Below are 18 crystals that contain tungsten. For each, mean nearest-neighbour distance and density were calculated with PBE, using SIESTA.

```json
[
  {"crystal": "K2AuWF6 (Fm-3m)", "mean nearest-neighbour distance (Å)": 2.3544, "density (g/cm³)": 3.94},
  {"crystal": "CrWMoO9 (P2/m)", "mean nearest-neighbour distance (Å)": 1.8623, "density (g/cm³)": 4.52},
  {"crystal": "Ti2NbWO8 (P2/m)", "mean nearest-neighbour distance (Å)": 1.9865, "density (g/cm³)": 6.18},
  {"crystal": "BaSrMgWO6 (F-43m)", "mean nearest-neighbour distance (Å)": 2.1432, "density (g/cm³)": 6.62},
  {"crystal": "ReW3O12 (Amm2)", "mean nearest-neighbour distance (Å)": 1.8431, "density (g/cm³)": 6.85},
  {"crystal": "ZrWSi4 (F222)", "mean nearest-neighbour distance (Å)": 2.5640, "density (g/cm³)": 7.07},
  {"crystal": "HfWO5 (Pm)", "mean nearest-neighbour distance (Å)": 1.9043, "density (g/cm³)": 7.54},
  {"crystal": "CdCuW2O8 (P2)", "mean nearest-neighbour distance (Å)": 1.9081, "density (g/cm³)": 7.55},
  {"crystal": "HfTiW2O8 (Cmmm)", "mean nearest-neighbour distance (Å)": 2.0075, "density (g/cm³)": 8.60},
  {"crystal": "Ta2NbWO8 (C2/m)", "mean nearest-neighbour distance (Å)": 2.0192, "density (g/cm³)": 8.98},
  {"crystal": "WSnC2 (P3m1)", "mean nearest-neighbour distance (Å)": 2.0947, "density (g/cm³)": 9.15},
  {"crystal": "AlW (Cmm2)", "mean nearest-neighbour distance (Å)": 2.6951, "density (g/cm³)": 11.08},
  {"crystal": "NbCo6W (P-6m2)", "mean nearest-neighbour distance (Å)": 2.4929, "density (g/cm³)": 11.10},
  {"crystal": "Hf3WC4 (R-3m)", "mean nearest-neighbour distance (Å)": 2.2745, "density (g/cm³)": 13.29},
  {"crystal": "NbW (Cmm2)", "mean nearest-neighbour distance (Å)": 2.7746, "density (g/cm³)": 13.49},
  {"crystal": "TiAlW4 (Cmmm)", "mean nearest-neighbour distance (Å)": 2.7216, "density (g/cm³)": 13.95},
  {"crystal": "CuW (CsCl type)", "mean nearest-neighbour distance (Å)": 2.6241, "density (g/cm³)": 14.77},
  {"crystal": "PtRuW2 (Pmm2)", "mean nearest-neighbour distance (Å)": 2.7489, "density (g/cm³)": 18.05}
]
```

- Sorted by mean nearest-neighbour distance, the crystals show a mostly rising density. A crystal with a larger mean nearest-neighbour distance usually has a higher density.
- K2AuWF6 and CdCuW2O8 break the trend. The mean nearest-neighbour distance is larger for K2AuWF6 (2.3544 Å) than for CdCuW2O8 (1.9081 Å). The density is lower for K2AuWF6 (3.94 g/cm³) than for CdCuW2O8 (7.55 g/cm³).
- The density is highest for PtRuW2 (18.05 g/cm³) and lowest for K2AuWF6 (3.94 g/cm³).
- The mean density is 7.10 g/cm³ for the 8 crystals that contain oxygen. It is 11.59 g/cm³ for the rest.

Limitation: the calculations do not establish that each crystal can be made. Some are purely hypothetical.